Computed work function and density of states near the Fermi level for films with (100) faces

Calculations with PW91, performed in GPAW, provide the work function and density of states near the Fermi level of the 10 films with (100) faces shown below. Before these calculations, all structures had been relaxed using PBEsol.

| crystal | crystal structure | film | work function (eV) | DOS within 0.2 eV of the Fermi level (states/eV per atom) |
|---|---|---|---|---|
| TiSi(100) | – | 10 Å, Si at the surface | 2.98 | 0.56 |
| TiSi2(100) | Fddd | 4.8 Å | 3.93 | 0.62 |
| CaLi2(100) | I4/mmm | 13.3 Å | 2.84 | 0.77 |
| CaGa(100) | Cmcm | 7.9 Å | 3.01 | 0.58 |
| NbMo(100) | Cmmm | 12.8 Å | 3.78 | 0.96 |
| NbGeSb(100) | P4/nmm | 9.2 Å | 4.38 | 0.67 |
| Ti3AlSi2(100) | – | 10 Å, Al at the surface | 3.35 | 0.69 |
| ScIrSi3(100) | I4mm | 6.1 Å | 4.46 | 0.48 |
| Na3Sn(100) | – | 10 Å, Na at the surface | 2.95 | 0.58 |
| TaW(100) | C2/m | 16.0 Å | 4.06 | 0.81 |

For the crystals listed, the work function varies without any clear dependence on the density of states near the Fermi level.